I ran 7 films that contain indium through PySCF at the PBE+D3 level. The table gives their ionisation energy and band gap. I didn't relax the structures with the method used here. They had been relaxed with PBEsol beforehand.

| crystal | crystal structure | film | ionisation energy (eV) | band gap (eV) |
|---|---|---|---|---|
| In2SbP(110) | – | 8 Å, Sb at the surface | 4.2 | 0.521 |
| In2SbAs(110) | – | 9 Å, Sb at the surface | 4.4 | 0.673 |
| In3SbAs2(11-20) | P3m1 | 8.8 Å | 4.7 | 0.810 |
| InAs(110) | – | 9 Å, As at the surface | 4.9 | 0.896 |
| GaInSb2(100) | Pmn2_1 | 8.9 Å | 4.7 | 0.991 |
| InP(110) | – | 8 Å, P at the surface | 5.3 | 1.330 |
| LiInS2(11-20) | R3m | 7.5 Å | 6.4 | 2.491 |

There is a rough trend. A higher ionisation energy mostly comes with a larger band gap. InAs(110) and GaInSb2(100) go against this. InAs(110) has the higher ionisation energy of the two (4.9 eV against 4.7 eV), but its band gap is smaller: 0.896 eV against 0.991 eV. The band gap ranges from 0.521 eV for In2SbP(110) to 2.491 eV for LiInS2(11-20).